Table of work function and surface energy for films with (10-10) faces that contain germanium

Each row is one of 7 films with (10-10) faces that contain germanium. The columns give the work function and surface energy. These were calculated in GPAW 26.7.0 with PBE.

<table>
<tr><th>crystal</th><th>crystal structure</th><th>film</th><th>work function (eV)</th><th>surface energy (J/m²)</th></tr>
<tr><td>TiAgGe(10-10)</td><td>P-62m</td><td>5.8 Å</td><td>3.9</td><td>1.31</td></tr>
<tr><td>TiPdGe(10-10)</td><td>P-62m</td><td>15.4 Å</td><td>4.4</td><td>1.70</td></tr>
<tr><td>Mg5Ge(10-10)</td><td>R32</td><td>6.3 Å</td><td>3.7</td><td>0.64</td></tr>
<tr><td>ZrGe(10-10)</td><td>NiAs type</td><td>6.6 Å</td><td>4.2</td><td>1.14</td></tr>
<tr><td>CuAuGe2(10-10)</td><td>P-3m1</td><td>10.3 Å</td><td>4.5</td><td>0.63</td></tr>
<tr><td>GePb2C(10-10)</td><td>P6_3mc</td><td>10.7 Å</td><td>4.3</td><td>0.28</td></tr>
<tr><td>CoGe2(10-10)</td><td>CdI2 type</td><td>7.9 Å</td><td>4.5</td><td>0.73</td></tr>
</table>

There is no clear link between the surface energy and the work function here. For Mg5Ge(10-10), the surface energy is 0.64 J/m² and the work function is 3.7 eV. For CuAuGe2(10-10), they are 0.63 J/m² and 4.5 eV. So the surface energy matches closely, but the work function clearly differs.